Crystals that contain calcium: calculated minimum direct gap and volume per atom

The table gives the minimum direct gap and volume per atom calculated for 10 crystals that contain calcium. The calculations were performed with VASP 6.6.1 at the r2SCAN level.

```
crystal            structure  minimum direct gap (eV)  volume per atom (Å³)
Ca2Pb           antifluorite                     1.00                  36.5
CaTlBr3     cubic perovskite                     4.16                  35.8
Ca3GeS                  Imma                     0.91                  28.6
CaZn2As2               P-3m1                     0.86                  20.9
CaC2                    C2/m                     3.11                  16.2
Ca2TaBiO6               C2/m                     2.86                  14.0
Ca2TaBiO6             P2_1/c                     0.28                  14.0
SrCaHf2O6               P4mm                     4.62                  13.8
NaCaHfNbO6             F-43m                     3.02                  12.9
Ca2CdH6               I4/mmm                     1.90                  11.4
```

The minimum direct gap ranges from 0.28 eV for Ca2TaBiO6 (P2_1/c) to 4.62 eV for SrCaHf2O6. Within this set, the minimum direct gap and the volume per atom appear to be unrelated.